Table of mean nearest-neighbour distance, minimum direct gap and lattice parameter c for crystals of space group P6_3mc that contain carbon

The table below lists the mean nearest-neighbour distance, minimum direct gap and lattice parameter c of 7 crystals of space group P6_3mc that contain carbon, all calculated with WC in Quantum ESPRESSO. Calculations of this kind do not tell us whether all of these crystals can be made, and some of them exist only on paper.

```
crystal	mean nearest-neighbour distance (Å)	minimum direct gap (eV)	c (Å)
ZrSiC2	1.97	0.8	11.2466
HfSiC2	1.97	1.0	11.1509
YInCO	2.21	1.1	11.0705
YScCO	2.15	1.2	11.2666
YAlCO	2.00	2.1	10.4085
CuCSN	1.47	2.3	10.8695
YGaCO	2.06	2.5	10.4300
```

On the whole, the lattice parameter c falls as the minimum direct gap rises. The trend does not hold for YScCO and HfSiC2. Although the minimum direct gap of YScCO is larger (1.2 eV versus 1.0 eV), its lattice parameter c (11.2666 Å) is larger than that of HfSiC2 (11.1509 Å).